**Minimum direct gap and effective hole mass of crystals that contain carbon**

Here you will find calculated values of the minimum direct gap and effective hole mass for 7 crystals that contain carbon. The calculations were done with MGGAC in VASP 6.6.1. Before these calculations, all structures were relaxed with a different method, HSE06+D3. Please keep in mind that the mean atomic mass follows from the formula alone and did not come out of the calculations.

```
crystal,minimum direct gap (eV),mean atomic mass (u),hole mass (mₑ)
CO2 (Pnma),7.97,14.67,4.3
AuCN (P6mm),2.26,74.33,1.6
Te2C (Pnma),1.57,89.07,0.8
Se2C (Pnma),3.15,56.65,1.7
CS2 (Pnma),3.99,25.38,2.3
H3SeC4 (P2_1/c),2.89,16.25,3.0
AgCN (P6mm),3.20,44.63,1.3
```

CO2 has the largest minimum direct gap in this set, 7.97 eV, while Te2C has the smallest, 1.57 eV. As a general tendency, the mean atomic mass is lower where the minimum direct gap is larger. AgCN and H3SeC4 go against this tendency. The minimum direct gap of AgCN (3.20 eV) is larger than that of H3SeC4 (2.89 eV), yet its mean atomic mass (44.63 u) is higher than the mean atomic mass of H3SeC4 (16.25 u).